Computed lattice parameter a and density for crystals of space group I-4m2 that contain carbon

In this section I turn to 10 crystals of space group I-4m2 that contain carbon. Their lattice parameter a and density, as listed below, come from calculations with vdW-DF-cx that I carried out in SIESTA. The column of mean atomic masses stands apart from the others: its values follow from the composition alone.

```
crystal  a (Å)  density (g/cm³)  mean atomic mass (u)
Sc2H2C   3.842             2.05                    21
Y2H2C    4.098             3.00                    38
Si3Ge2C  3.651             3.82                    40
In2H2C   4.113             4.30                    49
Ge2C     3.511             5.60                    52
La2H2C   4.185             3.83                    58
Ge5C     3.795             5.30                    63
Lu2H2C   4.024             6.23                    73
Ge2Sn3C  4.110             5.73                    86
Ge2Pb3C  4.253             7.69                   130
```

By and large, density and mean atomic mass move in the same direction in this table. A counterexample: In2H2C (density 4.30 g/cm³, mean atomic mass 49 u) and La2H2C (density 3.83 g/cm³, mean atomic mass 58 u). The density of In2H2C is higher, yet its mean atomic mass is lower. Despite its heavier atoms, La2H2C is less dense than In2H2C. The reason is the volume per atom, 25.29 Å³ for La2H2C and 18.81 Å³ for In2H2C. Of the crystals in the table, Ge2Pb3C has the highest density, 7.69 g/cm³, and Sc2H2C the lowest, 2.05 g/cm³.